## Calculated volume per atom and formation energy of crystals of space group P-6m2

The table holds calculated volume per atom and formation energy for 17 crystals of space group P-6m2. The method was PBE, and the program was VASP 6.6.1. Unlike the other values, the mean atomic mass follows directly from the formula.

| crystal | mean atomic mass (u) | volume per atom (Å³) | formation energy (eV/atom) |
|---|---|---|---|
| Fe6AgP4 | 52 | 11.62 | -0.386 |
| NdMn6SiGe5 | 67 | 14.52 | -0.305 |
| TaMo2C3 | 68 | 10.81 | -0.197 |
| In2Cu2AgAu | 110 | 18.08 | 0.071 |
| Na2MnZnO4 | 29 | 13.14 | -1.337 |
| Cu2AgSn | 88 | 18.44 | 0.171 |
| Co3Pd | 71 | 12.17 | 0.077 |
| Ta2NbP3 | 91 | 15.96 | -0.971 |
| La4P2S3 | 79 | 29.17 | -1.654 |
| LaBe2N2Cl | 37 | 12.93 | -0.785 |
| MgCuO2 | 30 | 11.20 | -1.595 |
| V3AlNi6Pd6 | 73 | 13.09 | -0.253 |
| Ag2SnBi | 136 | 24.23 | 0.132 |
| Rb4CuBiBr3 | 95 | 48.94 | -1.040 |
| TiCo2Ag | 68 | 14.01 | 0.169 |
| AlGaIn2Se6 | 80 | 25.46 | -0.464 |
| Al2CuAg | 56 | 15.38 | -0.082 |

The volume per atom ranges from 10.81 Å³ for TaMo2C3 to 48.94 Å³ for Rb4CuBiBr3. As a rule, the mean atomic mass is higher in the crystals whose volume per atom is larger. The rule is not strict.

The trend fails for Na2MnZnO4 and TaMo2C3. Their volume per atom values are 13.14 Å³ and 10.81 Å³. Their mean atomic mass values are 29 u and 68 u. The mean atomic mass of Na2MnZnO4 is lower, although its volume per atom is larger. The volume per atom of Na2MnZnO4 is 13.14 Å³, close to the 13.09 Å³ of V3AlNi6Pd6. The mean atomic mass, however, is 29 u for Na2MnZnO4 and 73 u for V3AlNi6Pd6.